For 10 crystals of space group C222 that contain phosphorus, the lattice parameter b and density were calculated with MACE-MPA-0 using MACE, and the results are given below.

\begin{tabular}{lrr}
\hline
crystal & b (Å) & density (g/cm³) \\
\hline
Al3P2N & 15.21 & 2.6 \\
Ga3Sb2P & 17.83 & 5.1 \\
Ga3AsP2 & 16.73 & 4.4 \\
AlGa2In3As4P2 & 17.71 & 4.7 \\
Al4Ga2SbAs4P & 17.21 & 4.1 \\
B6SbAsP4 & 14.39 & 4.1 \\
Al3In3As4P2 & 17.62 & 4.3 \\
In3As2P & 18.35 & 5.1 \\
Al2B4P5N & 14.95 & 2.8 \\
Ga3In3As4P2 & 17.70 & 4.9 \\
\hline
\end{tabular}

Averaged over the 5 crystals that contain aluminium, the density is 3.7 g/cm³, compared with 4.7 g/cm³ for the rest. The density generally follows the lattice parameter b: a larger lattice parameter b mostly comes with a higher density. Against this tendency, Al3P2N combines a larger lattice parameter b than B6SbAsP4 (15.21 Å against 14.39 Å) with a density that is lower (2.6 g/cm³ against 4.1 g/cm³).

Whether each of these crystals can be made is not shown by calculations of this kind. Some of them exist only on paper.